**Formation energy and Fermi velocity across crystals that contain copper**

We calculated the formation energy and Fermi velocity of 12 crystals that contain copper with PBEsol, using Quantum ESPRESSO, and collected the results in the table below. Mean atomic masses were taken from the formulas rather than calculated.

```
crystal	formation energy (eV/atom)	mean Fermi velocity (×10⁵ m/s)	mean atomic mass (u)
CuGePF (P4/mmm)	-0.543	11.261	47
InCuAu2 (Pmmm)	-0.095	11.188	143
Cu3Ir (Cmmm)	0.141	5.138	96
TiGaCu2 (Heusler)	-0.277	5.129	61
NbAlCuRu (Pmmm)	-0.233	5.127	71
CuPt3 (Cmmm)	-0.116	5.048	162
Co2CuAg (R3m)	0.221	4.981	72
Ta2CuRu (P4mm)	-0.111	3.940	132
Cu2AgRh (Pmm2)	0.182	3.727	84
Co2CuPt (Pmmm)	0.043	2.768	94
CoNi2Cu (P3m1)	0.051	2.701	60
GaCuO2 (R3m)	-1.092	1.801	41
```

The Fermi velocity and the mean atomic mass show no clear relation in this table. CuPt3 and Co2CuAg have nearly the same Fermi velocity (5.048 ×10⁵ m/s and 4.981 ×10⁵ m/s) but clearly different mean atomic mass (162 u and 72 u).